This table holds 11 point defects in crystals that contain tin. Each row gives the change in volume per atom, distance to the site's neighbours and density of states near the Fermi level, calculated with PBEsol in VASP 6.6.1.

```
crystal     crystal structure                      defect  change in volume (%)  mean distance to neighbours (Å)  DOS within 0.4 eV of the Fermi level (states/eV per atom)
LaSn3              Cu3Au type   Y-doped, cell of 32 atoms                 -0.66                             3.30                                                       0.56
AuSn                NiAs type                      25% Pd                 -5.30                             2.76                                                       0.47
PtSn                NiAs type  Bi-doped, cell of 32 atoms                  0.83                             2.81                                                       0.39
Cu5AuSn6                P-3m1                    16.7% Sb                  0.48                             2.76                                                       0.35
IrSn2                fluorite                      25% Sb                  0.47                             2.74                                                       0.30
Cu2AuSn                  Amm2                    12.5% Li                  0.26                             2.78                                                       0.28
Cu5AgSn2                 Pmm2                    12.5% Cd                 -0.52                             2.79                                                       0.27
ZnSnSeC            I2_12_12_1                      25% As                 -0.61                             2.55                                                       0.24
Si4GeSnC4                 R3m                       25% B                  4.80                             2.02                                                       0.13
Si7Ge4SnC4               P3m1                    4.76% Ga                  0.42                             2.26                                                       0.12
Si5GeSn2                  R3m                       5% Ga                  0.08                             2.56                                                       0.11
```

Crystals with a higher density of states near the Fermi level mostly have a larger distance to the site's neighbours as well. An exception is AuSn with 25% Pd against Cu5AgSn2 with 12.5% Cd: AuSn with 25% Pd has the higher density of states near the Fermi level of the two (0.47 states/eV per atom against 0.27 states/eV per atom), yet its distance to the site's neighbours of 2.76 Å is smaller than that of Cu5AgSn2 with 12.5% Cd (2.79 Å). We see the same break with Si4GeSnC4 with 25% B and Si5GeSn2 with 5% Ga. For Si4GeSnC4 with 25% B, the density of states near the Fermi level is 0.13 states/eV per atom and the distance to the site's neighbours is 2.02 Å. For Si5GeSn2 with 5% Ga, the density of states near the Fermi level is 0.11 states/eV per atom and the distance to the site's neighbours is 2.56 Å. So Si4GeSnC4 with 25% B has the higher density of states near the Fermi level, yet its distance to the site's neighbours is smaller. Si5GeSn2 with 5% Ga shows the lowest density of states near the Fermi level, 0.11 states/eV per atom. Y-doped LaSn3 shows the highest, 0.56 states/eV per atom. The 3 crystals that contain germanium have a mean density of states near the Fermi level of 0.12 states/eV per atom. The others have a mean of 0.36 states/eV per atom.